Using vdW-DF-cx calculations run in VASP, the elastic constant C44 and shear modulus were determined for 10 crystals of three elements. The results are shown below.

| crystal | C44 (GPa) | shear modulus (GPa) |
|---|---|---|
| Zn2AgAu (Heusler) | 62.56 | 26.0 |
| LiZn2Au (Heusler) | 67.43 | 26.1 |
| LaNbO3 (cubic perovskite) | 8.11 | 34.2 |
| ScZn2Au (Heusler) | 79.27 | 43.4 |
| AlGaNi2 (Heusler) | 112.65 | 60.1 |
| ZrGeO3 (cubic perovskite) | 45.74 | 69.8 |
| GeSnO3 (cubic perovskite) | 60.80 | 77.3 |
| HfGeO3 (cubic perovskite) | 52.82 | 80.2 |
| TiGeO3 (cubic perovskite) | 77.48 | 89.1 |
| BaNbO3 (cubic perovskite) | 77.33 | 93.9 |

Of the crystals listed, BaNbO3 has the highest shear modulus (93.9 GPa), while the lowest shear modulus belongs to Zn2AgAu (26.0 GPa). Neither a rising nor a falling tendency of the elastic constant C44 with the shear modulus can be made out in these data.

Averaged over the 3 crystals that contain zinc, the shear modulus is 31.8 GPa, compared with 72.1 GPa for the others. No steady rise or fall of the shear modulus is seen in TiGeO3 89.1 GPa, ZrGeO3 69.8 GPa, HfGeO3 80.2 GPa, a series whose members differ only in one element taken from successive rows of the same group.